Poisson's ratio and elastic constant C12, computed for crystals that contain antimony

Here are 17 crystals that contain antimony, and for each one we've got the Poisson's ratio and elastic constant C12, computed with SevenNet-l3i5 using SevenNet 0.13.0.

| crystal | Poisson's ratio | C12 (GPa) |
|---|---|---|
| SrSbP (P4/nmm) | 0.39 | 49.41 |
| GeSb2Te2Se2 (R-3m) | 0.38 | 37.75 |
| Ni3Sn2Sb (P6/mmm) | 0.37 | 96.69 |
| AlIn4Sb5 (R3m) | 0.35 | 30.27 |
| VNiSb (half-Heusler) | 0.35 | 86.83 |
| ScPtSb (half-Heusler) | 0.34 | 75.43 |
| LiTi2SbS6 (R3) | 0.34 | 39.52 |
| GeSb2S4 (R-3m) | 0.33 | 40.70 |
| GaIn2Sb3 (P3m1) | 0.33 | 26.95 |
| InSbF6 (R-3) | 0.32 | 12.27 |
| GaBSbAs (R3m) | 0.31 | 42.61 |
| TaNb3Ge4Sn2Sb2 (I4mm) | 0.30 | 73.82 |
| HfCrSb2 (P-3m1) | 0.29 | 54.68 |
| Sr3LiSbO6 (R-3c) | 0.28 | 70.67 |
| K3SbO3 (I-43m) | 0.27 | 13.96 |
| GaB3Sb2P2 (R3m) | 0.27 | 69.70 |
| Li2NbSbO6 (P4/m) | 0.23 | 112.89 |

If you try to line up elastic constant C12 against Poisson's ratio here, no pattern really shows up. Averaged over the 3 crystals that contain oxygen, Poisson's ratio comes to 0.26. For all the others it's 0.33. SrSbP has the highest Poisson's ratio here, 0.39. At the other end is Li2NbSbO6, with 0.23.